Listed here are 9 crystals that contain cobalt together with their formation energy, volume per atom and net spin moment per atom, each obtained from a PBE calculation in VASP.

| crystal | formation energy (eV/atom) | volume per atom (Å³) | net moment per atom (μB) |
|---|---|---|---|
| SrCo6As4 (P-6m2) | -0.315 | 13.77 | 0.04 |
| Zr6Co6Ni17 (Fm-3m) | -0.314 | 12.96 | 0.31 |
| LaCoCu (Pnma) | -0.034 | 18.37 | 0.00 |
| YGa6Co4Ni2 (Immm) | -0.379 | 13.71 | 0.00 |
| Zn2Co3Sn (P-3m1) | -0.004 | 12.99 | 0.00 |
| Sc3Co2PtSn3 (P-62m) | -0.616 | 18.54 | 0.00 |
| Fe2CoNi (R3m) | 0.056 | 11.39 | 1.85 |
| TaGa3Co12 (P4/mmm) | -0.099 | 11.70 | 0.85 |
| Sc2Mn9Co3P7 (Pm) | -0.753 | 12.12 | 0.21 |

For the 3 crystals in the table that contain nickel, the mean net spin moment per atom comes to 0.72 μB. The remaining crystals have a mean of 0.18 μB. In general, the volume per atom tends to be smaller where the net spin moment per atom is larger, though not in every case. For SrCo6As4 (net spin moment per atom 0.04 μB, volume per atom 13.77 Å³) and Zn2Co3Sn (net spin moment per atom 0.00 μB, volume per atom 12.99 Å³), the tendency fails: the larger net spin moment per atom belongs to SrCo6As4, yet its volume per atom is larger.